Here we compare 6 crystals of the Cu3Au type that contain rhodium in terms of their density of states near the Fermi level, minimum optical phonon frequency and lattice parameter a. The values were computed with PBE, using VASP.

| crystal | DOS within 0.2 eV of the Fermi level (states/eV per atom) | min. optical phonon at Γ (cm⁻¹) | a (Å) |
|---|---|---|---|
| TaRh3 | 0.6 | 122 | 3.89 |
| NbRh3 | 0.6 | 144 | 3.89 |
| Al3Rh | 0.3 | 130 | 3.87 |
| TiRh3 | 0.9 | 163 | 3.85 |
| Rh3Ge | 1.2 | 104 | 3.85 |
| CrRh3 | 1.0 | 160 | 3.79 |

- On the whole, the lattice parameter a is smaller in crystals whose density of states near the Fermi level is higher, although not in every case.
- A counterexample is provided by TaRh3 and Al3Rh. With a density of states near the Fermi level of 0.6 states/eV per atom, TaRh3 lies above Al3Rh at 0.3 states/eV per atom, but its lattice parameter a, at 3.89 Å, is larger than the 3.87 Å found for Al3Rh.
- The density of states near the Fermi level is highest for Rh3Ge (1.2 states/eV per atom) and lowest for Al3Rh (0.3 states/eV per atom).